## Crystals that contain molybdenum: volume per atom, effective hole mass and band gap

For 9 crystals that contain molybdenum, volume per atom, effective hole mass and band gap were calculated with LDA in VASP, and the table gives the results. The mean atomic masses are fixed by the formulas and were not calculated.

```
crystal	structure	mean atomic mass (u)	volume per atom (Å³)	hole mass (mₑ)	band gap (eV)
Li2HfMoO6	R-3	38	10.3	1.7	2.163
TiZnMoO6	Cm	34	11.2	2.1	2.084
V2MoO8	Cmm2	30	12.3	1.8	0.454
Sr3Mo2O9	R-3c	43	12.5	2.7	2.675
MoS2	P6_3/mmc	53	17.0	0.7	0.716
Mo2SeS3	P3m1	61	17.6	0.8	0.649
Mo2Se3S	P3m1	77	18.8	0.9	0.637
MoAsBr	R3m	84	19.3	1.1	0.405
WMoTe2Se2	P-6m2	115	21.7	0.7	0.649
```

The effective hole mass averages 2.1 mₑ among the 4 crystals that contain oxygen and 0.8 mₑ among the rest. Where the effective hole mass is larger, the mean atomic mass is mostly lower. MoAsBr and MoS2 go against this tendency. The effective hole mass of MoAsBr is 1.1 mₑ and that of MoS2 is 0.7 mₑ, but the mean atomic mass of MoAsBr, 84 u, is higher than that of MoS2, 53 u.